Change in volume per atom, substitution energy and distance to the site's neighbours of selected gallium-doped crystals

Below, 13 gallium-doped crystals with their change in volume per atom, substitution energy and distance to the site's neighbours, each value calculated at the PET-OMAD-S+D3(BJ) level in UPET.

| crystal | crystal structure | defect | change in volume (%) | substitution energy (eV) | mean distance to neighbours (Å) |
|---|---|---|---|---|---|
| Hg2TeSe | R3m | Ga-doped, cell of 28 atoms | −1.350 | −0.56 | 2.50 |
| In5As4P | R3m | Ga-doped, cell of 30 atoms | −1.407 | −0.23 | 2.45 |
| Ru4Si3Ge | R3 | Ga-doped, cell of 32 atoms | −0.096 | 0.08 | 2.69 |
| Zn3Cd2Se4S | R3m | Ga-doped, cell of 40 atoms | −0.883 | 0.23 | 2.34 |
| Si7Ge6C | R3 | Ga-doped, cell of 28 atoms | 0.318 | 0.24 | 2.38 |
| AlP | zinc blende | Ga-doped, cell of 32 atoms | −0.123 | 0.29 | 2.34 |
| Cu2ZnSnSe4 | I-4 | Ga-doped, cell of 32 atoms | 2.410 | 0.32 | 2.43 |
| ZnCd3Se4 | P-43m | Ga-doped, cell of 32 atoms | 0.739 | 0.41 | 2.42 |
| Cu2ZnSnS4 | I-42m | Ga-doped, cell of 32 atoms | 0.526 | 0.45 | 2.29 |
| GeSn3O8 | Cmmm | Ga-doped, cell of 24 atoms | −1.819 | 1.31 | 2.00 |
| SiGeO4 | P-42_1m | Ga-doped, cell of 24 atoms | 1.128 | 1.37 | 1.93 |
| SiC | P6_3mc | Ga-doped, cell of 48 atoms | 0.770 | 2.35 | 1.97 |
| TiO2 | P4_2/mnm | Ga-doped, +1.2% biaxial strain in the (001) plane, cell of 24 atoms | 0.122 | 5.31 | 1.99 |

Sorting by substitution energy roughly reverses the order by distance to the site's neighbours, with a higher substitution energy usually meaning a smaller distance to the site's neighbours. Compare Ga-doped Cu2ZnSnSe4 with Ga-doped Zn3Cd2Se4S: substitution energy 0.32 eV against 0.23 eV, so Ga-doped Cu2ZnSnSe4 has the higher substitution energy. Its distance to the site's neighbours, 2.43 Å, is still larger than the 2.34 Å of Ga-doped Zn3Cd2Se4S. The highest substitution energy in the table belongs to Ga-doped TiO2 (5.31 eV), the lowest to Ga-doped Hg2TeSe (−0.56 eV). All defects are neutral. Energies refer to atoms exchanged with the pure elements.